Calculated surface energy, maximum atomic spin moment and work function for films with (11-20) faces

Below are 11 films with (11-20) faces with their surface energy, maximum atomic spin moment and work function. All values were calculated with PBE using Quantum ESPRESSO.

```json
[
  {"crystal": "CoAg(11-20)", "crystal structure": "WC type", "film": "9.5 Å", "surface energy (J/m²)": 0.828, "max. spin moment of an atom (μB)": 1.90, "work function (eV)": 4.21},
  {"crystal": "MnCoPb(11-20)", "crystal structure": "P6_3/mmc", "film": "4.5 Å", "surface energy (J/m²)": 0.505, "max. spin moment of an atom (μB)": 3.33, "work function (eV)": 4.01},
  {"crystal": "CoPt(11-20)", "crystal structure": "R-3m", "film": "8.1 Å", "surface energy (J/m²)": 2.006, "max. spin moment of an atom (μB)": 2.11, "work function (eV)": 4.85},
  {"crystal": "MnFeTe2(11-20)", "crystal structure": "P-3m1", "film": "6.2 Å", "surface energy (J/m²)": 0.623, "max. spin moment of an atom (μB)": 3.71, "work function (eV)": 4.49},
  {"crystal": "NiPt(11-20)", "crystal structure": "WC type", "film": "5.4 Å", "surface energy (J/m²)": 1.926, "max. spin moment of an atom (μB)": 0.94, "work function (eV)": 5.05},
  {"crystal": "FeCo(11-20)", "crystal structure": "WC type", "film": "6.2 Å", "surface energy (J/m²)": 2.091, "max. spin moment of an atom (μB)": 2.90, "work function (eV)": 4.23},
  {"crystal": "Ni(11-20)", "crystal structure": "hcp", "film": "3.7 Å", "surface energy (J/m²)": 2.231, "max. spin moment of an atom (μB)": 0.84, "work function (eV)": 4.47},
  {"crystal": "MnCuSe2(11-20)", "crystal structure": "R-3m", "film": "7.4 Å", "surface energy (J/m²)": 0.472, "max. spin moment of an atom (μB)": 3.97, "work function (eV)": 4.80},
  {"crystal": "BaMnO3(11-20)", "crystal structure": "P6_3/mmc", "film": "11.5 Å", "surface energy (J/m²)": 0.723, "max. spin moment of an atom (μB)": 2.36, "work function (eV)": 4.40},
  {"crystal": "CoNiCu(11-20)", "crystal structure": "P3m1", "film": "6.3 Å", "surface energy (J/m²)": 2.068, "max. spin moment of an atom (μB)": 1.94, "work function (eV)": 4.43},
  {"crystal": "CoRh(11-20)", "crystal structure": "R-3m", "film": "5.3 Å", "surface energy (J/m²)": 2.223, "max. spin moment of an atom (μB)": 2.11, "work function (eV)": 4.48}
]
```

MnCuSe2(11-20) has the largest maximum atomic spin moment (3.97 μB), while Ni(11-20) has the smallest maximum atomic spin moment (0.84 μB). On the whole, the maximum atomic spin moment falls as the surface energy rises. Compare FeCo(11-20) with CoAg(11-20): the surface energy is 2.091 J/m² against 0.828 J/m², so higher for FeCo(11-20), while the maximum atomic spin moment of FeCo(11-20) is larger, 2.90 μB against 1.90 μB. Of the entries, 3 contain nickel. Their mean maximum atomic spin moment is 1.24 μB, compared with 2.80 μB for the others. With surface energy values of 2.231 J/m² and 2.223 J/m², Ni(11-20) and CoRh(11-20) are nearly matched, while their maximum atomic spin moment values of 0.84 μB and 2.11 μB are not.